**Mean nearest-neighbour distance, density and minimum direct gap in a set of crystals that contain cobalt**

We used VASP 6.6.1 with LAK to calculate the mean nearest-neighbour distance, density and minimum direct gap of 8 crystals that contain cobalt. The table shows what came out.

| crystal | mean nearest-neighbour distance (Å) | density (g/cm³) | minimum direct gap (eV) |
|---|---|---|---|
| CoSb3 (Im-3) | 2.58 | 7.2 | 0.42 |
| Ti4CoIr3Sb4 (P-43m) | 2.61 | 9.5 | 1.21 |
| CoAgO2 (R-3m) | 2.11 | 7.6 | 1.22 |
| Hf4CoIr3Sb4 (P-43m) | 2.69 | 12.3 | 1.46 |
| Zr4CoIr3Sb4 (P-43m) | 2.71 | 9.7 | 1.53 |
| TiCoSb (half-Heusler) | 2.56 | 7.3 | 1.93 |
| NaCoO2 (R-3m) | 2.05 | 5.0 | 2.22 |
| LiCoO2 (R-3m) | 1.98 | 4.9 | 2.29 |

- The mean nearest-neighbour distance ranges from 1.98 Å for LiCoO2 up to 2.71 Å for Zr4CoIr3Sb4.
- Most of the time, the crystals whose mean nearest-neighbour distance is larger are also the ones whose density is higher.
- CoSb3 and CoAgO2 depart from this pattern. The mean nearest-neighbour distance is larger for CoSb3 (2.58 Å) than for CoAgO2 (2.11 Å), yet the density of CoSb3, at 7.2 g/cm³, is lower than the 7.6 g/cm³ found for CoAgO2.
- Along Ti4CoIr3Sb4 2.61 Å, Zr4CoIr3Sb4 2.71 Å, Hf4CoIr3Sb4 2.69 Å, where one element moves down its group of the periodic table, the mean nearest-neighbour distance changes direction rather than rising or falling throughout.

These results do not tell us if all the crystals can be made in practice. Some of them have only been described on paper.